**A look at crystals with the cubic perovskite structure that contain hydrogen through their density and lattice parameter a**

Using SIESTA and the PBEsol method, we computed the density and lattice parameter a for 9 crystals with the cubic perovskite structure that contain hydrogen, and the table gathers them in one place. One column is different in kind: the mean atomic mass is simply worked out from the formula of each crystal.

<table>
<tr><th>crystal</th><th>density (g/cm³)</th><th>mean atomic mass (u)</th><th>a (Å)</th></tr>
<tr><td>AuHgH3</td><td>12.202</td><td>80.1</td><td>3.79</td></tr>
<tr><td>AgHgH3</td><td>9.283</td><td>62.3</td><td>3.82</td></tr>
<tr><td>RbHgH3</td><td>6.910</td><td>57.8</td><td>4.11</td></tr>
<tr><td>SrAuH3</td><td>7.954</td><td>57.5</td><td>3.92</td></tr>
<tr><td>CsCdH3</td><td>5.411</td><td>49.7</td><td>4.24</td></tr>
<tr><td>CsZnH3</td><td>4.998</td><td>40.3</td><td>4.06</td></tr>
<tr><td>CsCaH3</td><td>3.109</td><td>35.2</td><td>4.55</td></tr>
<tr><td>SrCuH3</td><td>5.013</td><td>30.8</td><td>3.71</td></tr>
<tr><td>LiSrH3</td><td>3.022</td><td>19.5</td><td>3.77</td></tr>
</table>

The mean atomic mass and the density are broadly linked, in that crystals with a higher mean atomic mass mostly show a higher density. Compare RbHgH3 and SrAuH3: the mean atomic mass is higher for RbHgH3 (57.8 u, against 57.5 u), while the density is lower (6.910 g/cm³, against 7.954 g/cm³). At first it may seem odd that RbHgH3 is less dense than SrAuH3 while having the heavier atoms. The reason is that each atom takes up more room, 13.895 Å³ compared with 12.008 Å³, and that more than offsets the extra mass. On average, the density is 9.465 g/cm³ for the 3 crystals that contain mercury and 4.918 g/cm³ for the remaining ones.